# Computed degree of spin polarisation near the Fermi level and Fermi velocity of selected crystals of space group P4/mmm that contain cobalt

For 7 crystals of space group P4/mmm that contain cobalt, the degree of spin polarisation near the Fermi level and Fermi velocity given below were obtained from PBE calculations performed in VASP 6.6.1.

| crystal | degree of spin polarisation (%) | mean Fermi velocity (×10⁵ m/s) |
|---|---|---|
| Ti2AlCo | 10 | 1.91 |
| Co2NiIr | 35 | 2.55 |
| CdFeCo2 | 55 | 2.56 |
| MnFeCo2 | 61 | 2.93 |
| CoAu | 73 | 2.96 |
| CoPdRu2 | 5 | 3.26 |
| GaCo2Sn | 16 | 4.60 |

The Fermi velocity shows no systematic dependence on the degree of spin polarisation near the Fermi level among these crystals. With 4.60 ×10⁵ m/s, GaCo2Sn shows the highest Fermi velocity of the crystals listed, whereas Ti2AlCo shows the lowest Fermi velocity, 1.91 ×10⁵ m/s.